# Films with (100) faces: calculated surface energy and mean nearest-neighbour distance

For 18 films with (100) faces, the surface energy and mean nearest-neighbour distance listed in the table are results of calculations carried out with VASP 6.6.1 at the PBEsol level.

```json
[
  {"crystal": "Cu2AgCl3(100)", "crystal structure": "I-4m2", "film": "3.8 Å", "surface energy (J/m²)": 0.11, "mean nearest-neighbour distance (Å)": 2.25},
  {"crystal": "LiCuBr2(100)", "crystal structure": "Pmn2_1", "film": "6.0 Å", "surface energy (J/m²)": 0.12, "mean nearest-neighbour distance (Å)": 2.40},
  {"crystal": "Mg2Zn3Te5(100)", "crystal structure": "Imm2", "film": "8.8 Å", "surface energy (J/m²)": 0.33, "mean nearest-neighbour distance (Å)": 2.63},
  {"crystal": "SnPb2TeSe2(100)", "crystal structure": "Immm", "film": "6.5 Å", "surface energy (J/m²)": 0.49, "mean nearest-neighbour distance (Å)": 2.94},
  {"crystal": "Ga2AsN(100)", "crystal structure": "Pmn2_1", "film": "3.6 Å", "surface energy (J/m²)": 0.53, "mean nearest-neighbour distance (Å)": 1.99},
  {"crystal": "NaYBi(100)", "crystal structure": "I4/mmm", "film": "4.8 Å", "surface energy (J/m²)": 0.57, "mean nearest-neighbour distance (Å)": 3.08},
  {"crystal": "SnSiO4(100)", "crystal structure": "I-4", "film": "10.5 Å", "surface energy (J/m²)": 0.62, "mean nearest-neighbour distance (Å)": 1.70},
  {"crystal": "Nb2O5(100)", "crystal structure": "C2/m", "film": "19.3 Å", "surface energy (J/m²)": 0.72, "mean nearest-neighbour distance (Å)": 1.86},
  {"crystal": "InCuAgSn(100)", "crystal structure": "Pmn2_1", "film": "4.1 Å", "surface energy (J/m²)": 0.79, "mean nearest-neighbour distance (Å)": 2.61},
  {"crystal": "CrSnO4(100)", "crystal structure": "Cmmm", "film": "13.0 Å", "surface energy (J/m²)": 1.14, "mean nearest-neighbour distance (Å)": 1.90},
  {"crystal": "AgAu3Pd2(100)", "crystal structure": "C2/m", "film": "6.9 Å", "surface energy (J/m²)": 1.21, "mean nearest-neighbour distance (Å)": 2.80},
  {"crystal": "LaNi2Ge2(100)", "crystal structure": "I4/mmm", "film": "4.2 Å", "surface energy (J/m²)": 1.39, "mean nearest-neighbour distance (Å)": 2.41},
  {"crystal": "PtSi(100)", "crystal structure": "Pnma", "film": "11.1 Å", "surface energy (J/m²)": 1.74, "mean nearest-neighbour distance (Å)": 2.39},
  {"crystal": "MgZnCdO3(100)", "crystal structure": "P2_1/m", "film": "16.4 Å", "surface energy (J/m²)": 1.83, "mean nearest-neighbour distance (Å)": 2.10},
  {"crystal": "CoNi2PtSi4(100)", "crystal structure": "P2_1/m", "film": "7.7 Å", "surface energy (J/m²)": 1.90, "mean nearest-neighbour distance (Å)": 2.28},
  {"crystal": "PdIrSi2(100)", "crystal structure": "Pmn2_1", "film": "5.2 Å", "surface energy (J/m²)": 2.02, "mean nearest-neighbour distance (Å)": 2.35},
  {"crystal": "CoIr2(100)", "crystal structure": "Immm", "film": "5.3 Å", "surface energy (J/m²)": 3.20, "mean nearest-neighbour distance (Å)": 2.49},
  {"crystal": "Sc3Al2N5(100)", "crystal structure": "C2/m", "film": "17.7 Å", "surface energy (J/m²)": 3.45, "mean nearest-neighbour distance (Å)": 2.03}
]
```

Of the crystals in the table, NaYBi(100) has the largest mean nearest-neighbour distance, at 3.08 Å, while SnSiO4(100) has the smallest, at 1.70 Å. Knowing the mean nearest-neighbour distance of a crystal in this set says little about its surface energy, since the two vary without any evident pattern. LiCuBr2(100) and PtSi(100) have nearly the same mean nearest-neighbour distance, 2.40 Å and 2.39 Å, but clearly different surface energies, 0.12 J/m² and 1.74 J/m².